## Computed Young's modulus, elastic constant C33, formation energy and elastic constant C12 of crystals that contain cobalt

Below are Young's modulus, elastic constant C33, formation energy and elastic constant C12 for 11 crystals that contain cobalt. Every value comes from PET-OMat-S calculations done in UPET.

```
crystal              Young's modulus (GPa)  C33 (GPa)  formation energy (eV/atom)  C12 (GPa)
Co3Pt2Si10 (I4/mmm)                  132.1     205.44                     -0.4586         75
Al2Co (CdI2 type)                    133.9     272.46                     -0.2198        103
GaFe2Co3 (P4/mmm)                    205.5     232.85                     -0.1368        143
CoAuSn2 (P3m1)                        84.8     160.80                     -0.1232         69
GaFe2Co (P4/mmm)                     161.6     228.49                     -0.1216        139
VFe5Co4 (P4/mmm)                     192.3     233.43                     -0.0612        152
Fe5Co4Ni (P4/mmm)                    146.8     185.72                     -0.0284        161
Co3Pt2Re3 (P-6m2)                    300.7     425.10                     -0.0209        197
Co2Ni3Cu2 (R3m)                      210.8     336.02                      0.0262        130
Co2Ni2PdPt (P3m1)                    233.0     346.68                      0.0309        141
MnCo3Ni (R3m)                        238.2     331.75                      0.0358         78
```

Crystals with a higher formation energy tend to have a higher Young's modulus as well, though not in every case. Not every pair follows the tendency. The formation energy of Fe5Co4Ni is higher than that of GaFe2Co3 (-0.0284 eV/atom versus -0.1368 eV/atom), while its Young's modulus of 146.8 GPa is lower than the 205.5 GPa of GaFe2Co3. Range of formation energy: from -0.4586 eV/atom for Co3Pt2Si10 up to 0.0358 eV/atom for MnCo3Ni. Among the 4 crystals that contain nickel, the mean formation energy comes to 0.0161 eV/atom, while the others have a mean of -0.1632 eV/atom.